For 11 crystals that contain sulfur, we collect here the static permittivity, minimum direct gap, formation energy and maximum zone-centre phonon frequency without LO shift as obtained from r2SCAN+D4 calculations carried out in the unnamed code.

| crystal | structure | static relative permittivity | minimum direct gap (eV) | formation energy (eV/atom) | max. phonon at Γ, no LO shift (cm⁻¹) |
|---|---|---|---|---|---|
| BaSrCu2S2F2 | P4mm | 12.5 | 2.023 | -2.33 | 314 |
| ZnS | zinc blende | 8.4 | 2.754 | -1.04 | 279 |
| ZnS | P6_3mc | 8.3 | 2.794 | -1.04 | 345 |
| ZnS | wurtzite | 8.3 | 2.830 | -1.04 | 345 |
| Be2GaCuS4 | I-42m | 8.3 | 2.809 | -1.01 | 565 |
| Be2InCuS4 | I-42m | 8.9 | 2.107 | -0.95 | 554 |
| AlAuS2 | P6_3/mmc | 9.7 | 2.202 | -0.92 | 512 |
| AlAgS2 | P6_3/mmc | 9.4 | 2.244 | -0.92 | 501 |
| AlAgSiS4 | I-4 | 7.3 | 3.494 | -0.90 | 528 |
| AlCuS2 | P6_3/mmc | 9.2 | 1.949 | -0.89 | 510 |
| AgGaS2 | I-42d | 8.9 | 1.612 | -0.69 | 366 |

In most cases, a crystal with a larger minimum direct gap than another has a lower static permittivity. Not every pair follows this pattern. Although AlAuS2 has a larger minimum direct gap than AgGaS2, 2.202 eV versus 1.612 eV, its static permittivity of 9.7 is higher than that of AgGaS2, which is 8.9. In the sequence AlCuS2 9.2, AlAgS2 9.4, AlAuS2 9.7, where only one element changes down a group, each step brings an increase in static permittivity.